The table lists the effective electron mass, band gap, energy above the bulk and mean nearest-neighbour distance of 10 sheets that contain bismuth. All values were calculated with rev-vdW-DF2 in VASP.

```
crystal              form  electron mass (mₑ)  band gap (eV)  energy above the bulk (J/m²)  mean nearest-neighbour distance (Å)
BiSb3Te5Se   single layer               0.098           0.75                         0.357                                2.968
NbSn2BiO6    single layer               5.119           2.80                         0.201                                2.076
BiSb5Te7Se2  single layer               0.110           0.61                         0.332                                2.981
Bi3SbTe6     single layer               0.092           0.87                         0.345                                3.074
BiSbS2I2         2 layers               0.304           1.51                         0.420                                2.776
BiSbTeSe2    single layer               0.097           0.86                         0.356                                2.916
ZnBi2Te4     single layer               0.218           0.55                         0.356                                2.990
BiBr3        single layer               0.486           2.92                         0.173                                2.892
BiSb5Te9         2 layers               0.085           0.39                         0.356                                3.050
BiTeCl           2 layers               0.178           1.01                         0.312                                2.980
```

In most cases, where the effective electron mass is larger, the mean nearest-neighbour distance is smaller. ZnBi2Te4 goes against this. Its effective electron mass is larger than that of BiSbTeSe2 (0.218 mₑ against 0.097 mₑ). Yet its mean nearest-neighbour distance is larger (2.990 Å against 2.916 Å). Of all entries, Bi3SbTe6 shows the largest mean nearest-neighbour distance, 3.074 Å. At the other end is NbSn2BiO6, with 2.076 Å.